**Table of density and lattice parameter a for crystals of space group I4/mmm that contain phosphorus**

The following density and lattice parameter a of 9 crystals of space group I4/mmm that contain phosphorus were calculated with SevenNet 0.13.0 at the SevenNet-0 level.

\begin{tabular}{lrr}
\hline
crystal & density (g/cm³) & a (Å) \\
\hline
CaRh2P2 & 6.4 & 4.06 \\
Sr2Ti2P2OF2 & 4.3 & 3.99 \\
BaMnSbP & 5.6 & 4.15 \\
BaMnAsP & 5.5 & 3.88 \\
BaMnBiP & 6.5 & 4.38 \\
Mg2ScPO2 & 3.1 & 3.93 \\
Ti2Ta2PN3 & 9.5 & 4.50 \\
LaRu2P2 & 7.5 & 4.06 \\
GdPd2P2 & 8.4 & 4.15 \\
\hline
\end{tabular}

Where the lattice parameter a is larger, the density is mostly higher too. The tendency does not hold for BaMnSbP and LaRu2P2. With a larger lattice parameter a (4.15 Å against 4.06 Å), BaMnSbP still has a lower density (5.6 g/cm³ against 7.5 g/cm³). Along BaMnAsP 3.88 Å, BaMnSbP 4.15 Å, BaMnBiP 4.38 Å, where only one element changes down its group, the lattice parameter a rises at each step.